### Defect formation energy and maximum gap near the Fermi level computed for point defects in crystals that contain sulfur

Below are the defect formation energy and maximum gap near the Fermi level of 16 point defects in crystals that contain sulfur. The calculations used PBE+D3(BJ) as implemented in CP2K.

| crystal | crystal structure | defect | defect formation energy (eV) | max. gap near the Fermi level (eV) |
|---|---|---|---|---|
| Ga8Se7S | P3m1 | Se vacancy (site 3 of 7), cell of 47 atoms | 2.791 | 0.44 |
| GaInSeS | R3m | S vacancy, cell of 27 atoms | 3.327 | 0.49 |
| Sb8Se5S7 | Pm | H interstitial, cell of 41 atoms | 0.704 | 0.85 |
| Zn3Se2S | P6_3mc | Zn vacancy (next to 3 S and 1 Se), cell of 35 atoms | 3.691 | 1.37 |
| GeSb2Te2S2 | – | Te-on-S antisite (3-fold site), sheet, cell of 28 atoms | 0.410 | 0.28 |
| Ga2In2Se3S | P3m1 | S vacancy, cell of 31 atoms | 3.483 | 0.52 |
| InS | C2/m | S interstitial, +1% biaxial strain in the (001) plane, cell of 37 atoms | 2.151 | 0.78 |
| Ga3InS4 | P3m1 | S vacancy (site 3 of 4), cell of 31 atoms | 3.289 | 0.51 |
| SnS2 | CdI2 type | Li interstitial, −1.2% biaxial strain in the (0001) plane, cell of 28 atoms | -1.719 | 1.33 |
| GaSBr | Pmmn | Ga vacancy, cell of 23 atoms | 3.524 | 0.82 |
| Bi4Te3S3 | C2/m | S-on-Te antisite (3-fold site), cell of 30 atoms | -0.177 | 0.34 |
| Sb2S3 | R-3m | S vacancy (3-fold site), −0.5% biaxial strain in the (0001) plane, cell of 34 atoms | 0.940 | 0.35 |
| Ga2SeS | P-6m2 | Se-on-S antisite, cell of 72 atoms | 0.348 | 0.93 |
| GaIn3Se3S | P3m1 | S vacancy, cell of 31 atoms | 2.924 | 0.41 |
| SnSeS | P3m1 | H interstitial, cell of 37 atoms | 0.533 | 0.64 |
| Bi2SO2 | P-3m1 | Bi interstitial, cell of 31 atoms | 4.118 | 0.23 |

The maximum gap near the Fermi level is largest for the Zn vacancy in Zn3Se2S, at 1.37 eV, and smallest for the Bi interstitial in Bi2SO2, at 0.23 eV. The maximum gap near the Fermi level does not follow the defect formation energy in any clear way here.